Work function, surface energy and mean nearest-neighbour distance of 11 films that contain platinum, from PBEsol calculations in Quantum ESPRESSO.

```
crystal	crystal structure	film	work function (eV)	surface energy (J/m²)	mean nearest-neighbour distance (Å)
TiPtSi2(010)	P2_1/m	7.4 Å	4.5	1.93	2.4549
YPt(010)	Pnma	6.7 Å	3.8	1.50	2.8153
In2Pt3(0001)	P6_3/mmc	20.6 Å	4.9	1.20	2.7244
Ni5Pt(100)	C2/m	18.4 Å	5.2	2.46	2.4616
PtO(101)	P4_2/mmc	8.0 Å	5.6	1.04	1.9992
PdPtTe2(11-20)	R3m	6.0 Å	4.9	0.61	2.5902
ZnPt(001)	P2_13	7.3 Å	5.0	1.49	2.5347
Zr4ZnPt(100)	C2/m	16.3 Å	4.2	2.21	2.8316
CoNiPt(010)	Imm2	7.2 Å	5.0	2.63	2.4725
PdPtGe2(010)	Pmc2_1	6.1 Å	4.9	1.82	2.4470
CuPtSn2(11-20)	P-3m1	4.1 Å	4.3	0.98	2.6279
```

Mean nearest-neighbour distance tends to fall as work function rises in this table. Against the trend, ZnPt(001) has a larger work function than TiPtSi2(010), 5.0 eV against 4.5 eV, while its mean nearest-neighbour distance of 2.5347 Å is larger than the 2.4549 Å of TiPtSi2(010).